## Computed density, bulk modulus and mean nearest-neighbour distance for a set of crystals of space group Pmc2_1

The table below lists the density, bulk modulus and mean nearest-neighbour distance of 7 crystals of space group Pmc2_1, as calculated with PET-OMat-S in UPET. Mean atomic masses were derived from the formulas and are not outputs of the calculations.

\begin{tabular}{lrrrr}
\hline
crystal & density (g/cm³) & bulk modulus (GPa) & mean nearest-neighbour distance (Å) & mean atomic mass (u) \\
\hline
HfTiB2 & 8.69 & 192 & 2.1197 & 62.0 \\
CoPtSi2 & 9.57 & 183 & 2.3173 & 77.5 \\
CoAuSi2 & 9.10 & 137 & 2.3338 & 78.0 \\
CoCuSiGe & 6.92 & 134 & 2.3301 & 55.8 \\
HfPdSi2 & 8.68 & 127 & 2.5278 & 85.3 \\
AlGaPN & 3.82 & 114 & 2.0686 & 35.4 \\
CoAgSiGe & 7.30 & 102 & 2.3835 & 66.9 \\
\hline
\end{tabular}

The lowest bulk modulus was calculated for CoAgSiGe, 102 GPa, whereas HfTiB2 reaches the highest bulk modulus in the set, 192 GPa. In general, the density is higher where the bulk modulus is higher. This does not hold for HfTiB2 compared with CoPtSi2. With a higher bulk modulus, 192 GPa versus 183 GPa, HfTiB2 nonetheless has a lower density, 8.69 g/cm³ versus 9.57 g/cm³.